The Poisson's ratio and lattice parameter a of 17 crystals with the half-Heusler structure were calculated with PBEsol. The program was SIESTA. The results are in the table.

```
crystal	Poisson's ratio	a (Å)
TiNiSi	0.2561	5.53
HfCoSi	0.3647	5.73
HfAlCu	0.2722	5.93
HfPtSi	0.3185	6.05
TiAlAu	0.3113	6.05
ZrPtSi	0.3255	6.08
InNiSn	0.3026	6.16
HfAlAu	0.2989	6.22
TiInAu	0.3379	6.25
ZrAlAu	0.3076	6.26
HfInAu	0.3063	6.38
MgCdGe	0.3073	6.40
ScAuSn	0.3008	6.43
InPtSn	0.3616	6.44
MgAuSn	0.3183	6.46
LiMgBi	0.2202	6.78
CaLiBi	0.2997	7.16
```

HfCoSi has the highest Poisson's ratio in the table, 0.3647. The lowest Poisson's ratio belongs to LiMgBi, with 0.2202. Sort the crystals by lattice parameter a. The Poisson's ratio then rises and falls without a clear trend. Going down the group in TiAlAu 0.3113, ZrAlAu 0.3076, HfAlAu 0.2989, the Poisson's ratio falls step by step.